## Crystals with the cubic Laves structure that contain aluminium: mean nearest-neighbour distance, maximum atomic spin moment and density

Below are the mean nearest-neighbour distance, maximum atomic spin moment and density of 7 crystals with the cubic Laves structure that contain aluminium. They were calculated, not measured. The method was PBEsol, and the program was VASP 6.6.1.

```
crystal  mean nearest-neighbour distance (Å)  max. spin moment of an atom (μB)  density (g/cm³)
AlCo2                                  2.447                               1.2            6.862
TmAl2                                  2.910                               1.3            6.284
AlFe2                                  2.461                               1.6            6.456
ErAl2                                  2.913                               2.5            6.212
DyAl2                                  2.903                               4.7            6.141
EuAl2                                  2.972                               6.5            5.448
GdAl2                                  2.928                               6.9            5.841
```

Where the density is higher, the mean nearest-neighbour distance is mostly smaller. An exception appears with TmAl2 and DyAl2. With 6.284 g/cm³, TmAl2 has the higher density, while DyAl2 has 6.141 g/cm³. The mean nearest-neighbour distance of TmAl2, 2.910 Å, is larger than the 2.903 Å of DyAl2. Sorted by mean nearest-neighbour distance, the table starts with AlCo2 at 2.447 Å. It ends with EuAl2 at 2.972 Å.